# Work function and density of states near the Fermi level for a set of films that contain indium

This table holds 8 films that contain indium. Each row gives the work function and density of states near the Fermi level, calculated with LDA in CP2K.

```
crystal,crystal structure,film,work function (eV),DOS within 0.2 eV of the Fermi level (states/eV per atom)
Sc3In2S5(110),–,"9 Å, In at the surface",3.93,0.32
MgIn(110),P4/mmm,13.9 Å,4.12,0.45
InHg(11-20),–,"7 Å, Hg at the surface",4.42,0.48
In3Bi2(0001),–,"14 Å, Bi at the surface",4.42,0.49
InSn2(110),–,"12 Å, In at the surface",4.13,0.58
In5As3P2(001),–,"14 Å, P at the surface",4.76,0.63
InAs(001),–,"14 Å, As at the surface",4.70,0.63
InNi3CuSn(001),–,"13 Å, In at the surface",4.42,0.65
```

At the top of the density of states near the Fermi level scale stands InNi3CuSn(001), with 0.65 states/eV per atom. At the bottom stands Sc3In2S5(110), with 0.32 states/eV per atom. The table shows a trend. The density of states near the Fermi level is usually higher in crystals whose work function is larger. InSn2(110) has a work function of 4.13 eV and a density of states near the Fermi level of 0.58 states/eV per atom. InHg(11-20) has a larger work function, 4.42 eV. Its density of states near the Fermi level, 0.48 states/eV per atom, is nonetheless lower. This pair goes against the trend.